Computed band gap and maximum zone-centre phonon frequency without LO shift of crystals that contain aluminium

We computed band gap and maximum zone-centre phonon frequency without LO shift with rVV10 in VASP for 12 crystals that contain aluminium, and the table gives the results. Unlike the other columns, the mean atomic mass needs no calculation, since the formula fixes it.

| crystal | band gap (eV) | max. phonon at Γ, no LO shift (cm⁻¹) | mean atomic mass (u) |
|---|---|---|---|
| ScAlN2 (P4/mmm) | 0.79 | 617.11 | 25 |
| AlS (P6_3/mmc) | 1.53 | 481.56 | 30 |
| TiAl3 (I4/mmm) | 0.00 | 351.00 | 32 |
| Al4TeSeS2 (P3m1) | 0.64 | 445.63 | 47 |
| Al4Ni3Ru (P4/mmm) | 0.00 | 404.68 | 48 |
| AlGa (P4/mmm) | 0.00 | 225.85 | 48 |
| Al4Ni3Rh (P4/mmm) | 0.00 | 380.73 | 48 |
| Mg2Al2Se5 (P-3m1) | 0.90 | 445.82 | 55 |
| MgAl2Se4 (R-3m) | 0.82 | 449.24 | 56 |
| Ca2Al2Se5 (P-3m1) | 0.50 | 444.10 | 59 |
| Al2SbAs (R3m) | 0.19 | 340.28 | 63 |
| Al2Se5 (C2/m) | 1.09 | 427.95 | 64 |

The highest maximum zone-centre phonon frequency without LO shift in the table belongs to ScAlN2 (617.11 cm⁻¹), the lowest to AlGa (225.85 cm⁻¹). There is a clear tendency in the table for a higher maximum zone-centre phonon frequency without LO shift to come with a larger band gap. The tendency does not hold for ScAlN2 compared with Al2Se5. Although the maximum zone-centre phonon frequency without LO shift of ScAlN2 is higher, at 617.11 cm⁻¹ against 427.95 cm⁻¹, its band gap of 0.79 eV is smaller than the 1.09 eV of Al2Se5.